The table lists minimum direct gap and volume per atom for 16 crystals that contain lead. All values were calculated with PBE in Quantum ESPRESSO.

```
crystal                 minimum direct gap (eV)  volume per atom (Å³)
Pb5Te3Se2 (R3m)                            0.93                 43.51
Pb3Te2Se (P-3m1)                           0.69                 33.44
Sn4PbTe5 (I4/mmm)                          0.15                 33.29
Pb5Te3SeS (I4mm)                           0.53                 32.85
PbBrCl (P4/nmm)                            2.88                 31.67
SnPb2TeS2 (I4mm)                           0.96                 30.71
Au2GePbSe4 (I-4)                           0.66                 29.06
Pb2SeS (Pmmm)                              0.40                 28.54
CdPbS2 (Pmn2_1)                            1.63                 27.20
TiPbSO2 (Amm2)                             1.54                 16.37
BaZr2PbO6 (Pmm2)                           3.54                 15.09
BaZr2PbO6 (I-42m)                          3.38                 14.78
Ba2SrHf4PbO12 (I4/mmm)                     3.83                 14.53
ZrTiPb2O6 (R3m)                            2.84                 13.85
SrZrTiPbO6 (F-43m)                         2.48                 13.41
SrTi2PbO6 (I4mm)                           2.16                 13.14
```

At the top for minimum direct gap stands Ba2SrHf4PbO12, with 3.83 eV. At the bottom stands Sn4PbTe5, with 0.15 eV. Crystals with a larger volume per atom tend to have a smaller minimum direct gap. PbBrCl and TiPbSO2 go against this. PbBrCl has the larger volume per atom (31.67 Å³ against 16.37 Å³) but the larger minimum direct gap (2.88 eV against 1.54 eV). The 3 crystals that contain barium have a mean minimum direct gap of 3.58 eV. The others average 1.37 eV.